Using PBE in VASP, we computed the density and volume per atom of 9 crystals that contain antimony. The table summarizes these results. The mean atomic mass is not a computed result. It follows directly from the chemical formula. Measured volumes are usually slightly smaller than those from PBE. The calculated densities are thus slightly too low.

| crystal | structure | density (g/cm³) | mean atomic mass (u) | volume per atom (Å³) |
|---|---|---|---|---|
| FeSbO4 | I4_1md | 5.9 | 40.27 | 11.28 |
| Na4TaSb3O12 | P-1 | 5.8 | 41.51 | 11.88 |
| AlAuSb4O12 | P2/m | 6.7 | 50.17 | 12.41 |
| Al4In4SbAs7 | Pm | 4.6 | 75.84 | 27.16 |
| Cu3SbSe4 | R3m | 5.6 | 78.54 | 23.46 |
| Ga3SbAs2 | Imm2 | 5.2 | 80.13 | 25.74 |
| Cu2Sb | P4/nmm | 8.3 | 82.95 | 16.66 |
| LiAgSnSbAs | Pmm2 | 5.5 | 86.04 | 26.02 |
| In3SbAs2 | P3m1 | 5.3 | 102.68 | 31.89 |

A larger volume per atom usually goes with a higher mean atomic mass in this set. Compare Al4In4SbAs7 with Cu2Sb. The volume per atom is larger for Al4In4SbAs7 (27.16 Å³ against 16.66 Å³). The mean atomic mass is lower for Al4In4SbAs7 (75.84 u against 82.95 u). Averaged over the 3 crystals that contain oxygen, the volume per atom is 11.86 Å³. The other crystals give a mean of 25.16 Å³.